Summary of computed minimum direct gaps for crystals of two elements

Calculations with optB88-vdW, carried out in SIESTA 5.4.2, gave the minimum direct gaps of 9 crystals of two elements shown in the table. Prior to these calculations, the structures were relaxed with r2SCAN+D3(BJ). The values of mean atomic mass were taken from the formulas and were not part of the computed results.

<table>
<tr><th>crystal</th><th>mean atomic mass (u)</th><th>minimum direct gap (eV)</th></tr>
<tr><td>WS2 (P6_3/mmc)</td><td>83</td><td>1.789</td></tr>
<tr><td>Bi2Se3 (Pnma)</td><td>131</td><td>1.067</td></tr>
<tr><td>MoSe2 (R3m)</td><td>85</td><td>1.465</td></tr>
<tr><td>AlSe (C2/m)</td><td>53</td><td>2.377</td></tr>
<tr><td>Te3Cl2 (P2_1/c)</td><td>91</td><td>1.407</td></tr>
<tr><td>MoSe2 (P6_3/mmc)</td><td>85</td><td>1.406</td></tr>
<tr><td>S3Cl2 (P2_1/c)</td><td>33</td><td>1.854</td></tr>
<tr><td>Se3Cl2 (P2_1/c)</td><td>62</td><td>1.560</td></tr>
<tr><td>RuO4 (C2/c)</td><td>33</td><td>2.372</td></tr>
</table>

The mean atomic mass tended to be lower where the minimum direct gap was larger, with some exceptions. An exception was AlSe, whose minimum direct gap of 2.377 eV exceeded the 1.854 eV of S3Cl2, while its mean atomic mass of 53 u was higher than the 33 u of S3Cl2. Replacing one element by the next one down its group lowered the minimum direct gap at every step: S3Cl2 1.854 eV, Se3Cl2 1.560 eV, Te3Cl2 1.407 eV.